For this table we calculated the volume per atom, maximum zone-centre phonon frequency without LO shift and density of 15 crystals that contain scandium, using SevenNet-0 as implemented in SevenNet. The mean atomic mass is not a calculated result. It follows directly from the formula.

```
crystal	mean atomic mass (u)	volume per atom (Å³)	max. phonon at Γ, no LO shift (cm⁻¹)	density (g/cm³)
ScSb (rock salt)	83.4	25.849	134.83	5.355
Sc2GeTe2S2 (I-4m2)	68.8	24.894	238.51	4.592
La3ScO6 (P3m1)	55.8	15.309	610.00	6.049
ScAuF4 (R-3m)	53.0	13.999	459.50	6.285
Lu2ScAlO6 (P4/mmm)	51.8	11.328	843.32	7.591
Sc2SnPbO6 (P4/mmm)	51.2	13.741	631.15	6.185
La2ScFeO6 (P-6m2)	47.5	14.969	674.93	5.265
ScAlGaInS6 (Cm)	44.9	20.644	362.38	3.610
ScZn3InO6 (R3m)	41.1	12.898	626.74	5.289
LaSc2FeO6 (R32)	38.1	12.804	663.80	4.937
LuScAl2O6 (R32)	37.0	9.891	746.67	6.210
Sc5InN6 (C2/m)	35.3	11.699	574.38	5.011
Sc3InO6 (R3)	34.6	12.296	612.00	4.668
ScAlCu2O4 (P312)	32.9	11.625	716.67	4.697
Li2ScVO4 (P2/m)	21.7	9.954	521.65	3.624
```

The maximum zone-centre phonon frequency without LO shift spans from 134.83 cm⁻¹ for ScSb up to 843.32 cm⁻¹ for Lu2ScAlO6. There is a general trend in the table for the volume per atom to be smaller where the maximum zone-centre phonon frequency without LO shift is higher. One exception is La2ScFeO6. Its maximum zone-centre phonon frequency without LO shift is higher than that of Li2ScVO4 (674.93 cm⁻¹ against 521.65 cm⁻¹), yet its volume per atom is larger (14.969 Å³ against 9.954 Å³). Grouping the rows helps here: the crystals that contain oxygen, 10 in all, have a mean maximum zone-centre phonon frequency without LO shift of 664.69 cm⁻¹, and the others have a mean of 353.92 cm⁻¹.